This table collects calculated surface energy and density of states near the Fermi level for 8 films that contain palladium, obtained with PBEsol as implemented in GPAW 26.7.0.

```
crystal,crystal structure,film,surface energy (J/m²),DOS within 0.2 eV of the Fermi level (states/eV per atom)
PdF2(100),P4_2/mnm,7.2 Å,0.47,0.79
PdBi(10-10),NiAs type,3.7 Å,0.71,0.72
BaPd2As2(100),I4/mmm,4.4 Å,0.71,0.49
LiPd2Bi(110),Heusler,6.8 Å,0.79,0.44
In3NiPd(11-20),P3m1,8.9 Å,1.06,0.45
PdSi(001),Pmmn,5.0 Å,1.27,0.42
Pd2Ge(10-10),P-62m,11.6 Å,1.55,0.29
NiPdGe(100),P4/nmm,7.2 Å,1.78,0.44
```

For density of states near the Fermi level, the extremes are PdF2(100) with 0.79 states/eV per atom and Pd2Ge(10-10) with 0.29 states/eV per atom. Crystals with a higher surface energy mostly have a lower density of states near the Fermi level. This does not hold for NiPdGe(100) and PdSi(001). The surface energy of NiPdGe(100) is higher (1.78 J/m² against 1.27 J/m²), while its density of states near the Fermi level is higher (0.44 states/eV per atom against 0.42 states/eV per atom).